### Results for oxygen vacancies: maximum shift of a host atom, outward shift of the neighbours and maximum gap near the Fermi level

For 15 oxygen vacancies, I calculated the maximum shift of a host atom, outward shift of the neighbours and maximum gap near the Fermi level with PBEsol in VASP 6.6.1, and the results are in the table below.

<table>
<tr><th>crystal</th><th>crystal structure</th><th>defect</th><th>max. shift of a host atom (Å)</th><th>mean outward shift of neighbours (Å)</th><th>max. gap near the Fermi level (eV)</th></tr>
<tr><td>GeSnO4</td><td>Pmn2_1</td><td>O vacancy (next to 3 Ge), cell of 23 atoms</td><td>0.165</td><td>−0.002</td><td>0.3</td></tr>
<tr><td>HfSnO4</td><td>Cmmm</td><td>O vacancy (next to 1 Hf and 2 Sn), +3% biaxial strain in the (001) plane, cell of 23 atoms</td><td>0.158</td><td>−0.024</td><td>1.0</td></tr>
<tr><td>Ti2SnPb3O9</td><td>Pm</td><td>O vacancy (site 5 of 9), cell of 29 atoms</td><td>0.220</td><td>0.125</td><td>1.0</td></tr>
<tr><td>GeSn3O8</td><td>R-3</td><td>O vacancy (next to 1 Ge and 2 Sn), cell of 23 atoms</td><td>0.416</td><td>−0.046</td><td>1.1</td></tr>
<tr><td>MgZnGa4O8</td><td>F-43m</td><td>O vacancy (next to 3 Ga and 1 Zn), cell of 27 atoms</td><td>0.341</td><td>−0.096</td><td>1.2</td></tr>
<tr><td>ZnO</td><td>rock salt</td><td>O vacancy, cell of 31 atoms</td><td>0.071</td><td>−0.071</td><td>1.3</td></tr>
<tr><td>MgZnO2</td><td>P3m1</td><td>O vacancy (next to 1 Mg and 3 Zn), cell of 31 atoms</td><td>0.150</td><td>−0.099</td><td>1.6</td></tr>
<tr><td>HfTiO4</td><td>P2_1</td><td>O vacancy (site 4 of 4), cell of 23 atoms</td><td>0.121</td><td>0.022</td><td>1.9</td></tr>
<tr><td>Mg4ZnO5</td><td>I4/m</td><td>O vacancy (next to 4 Mg and 2 Zn), cell of 39 atoms</td><td>0.216</td><td>−0.029</td><td>2.2</td></tr>
<tr><td>BaO2</td><td>I4/mmm</td><td>O vacancy, cell of 23 atoms</td><td>0.440</td><td>−0.440</td><td>2.2</td></tr>
<tr><td>ZrHf2TiO8</td><td>Pm</td><td>O vacancy (next to 3 Hf and 1 Zr), cell of 23 atoms</td><td>0.088</td><td>0.009</td><td>2.3</td></tr>
<tr><td>Ta2O5</td><td>C2/m</td><td>O vacancy (site 1 of 3), cell of 27 atoms</td><td>0.259</td><td>−0.248</td><td>2.4</td></tr>
<tr><td>Hf3TiO8</td><td>P-43m</td><td>O vacancy (3-fold site), cell of 23 atoms</td><td>0.115</td><td>−0.008</td><td>2.6</td></tr>
<tr><td>NaLiTaNbO6</td><td>R3</td><td>O vacancy (3-fold site), cell of 39 atoms</td><td>0.200</td><td>0.082</td><td>2.8</td></tr>
<tr><td>SnSiO4</td><td>Pc</td><td>O vacancy (site 2 of 4), cell of 23 atoms</td><td>0.606</td><td>−0.016</td><td>3.0</td></tr>
</table>

In terms of maximum gap near the Fermi level, the range runs from 0.3 eV for the O vacancy in GeSnO4 up to 3.0 eV for the O vacancy in SnSiO4. I can't see any clear relation between the maximum shift of a host atom and the maximum gap near the Fermi level in this table. Taking the 5 crystals that contain tin, the mean maximum gap near the Fermi level is 1.3 eV, against 2.0 eV for the rest.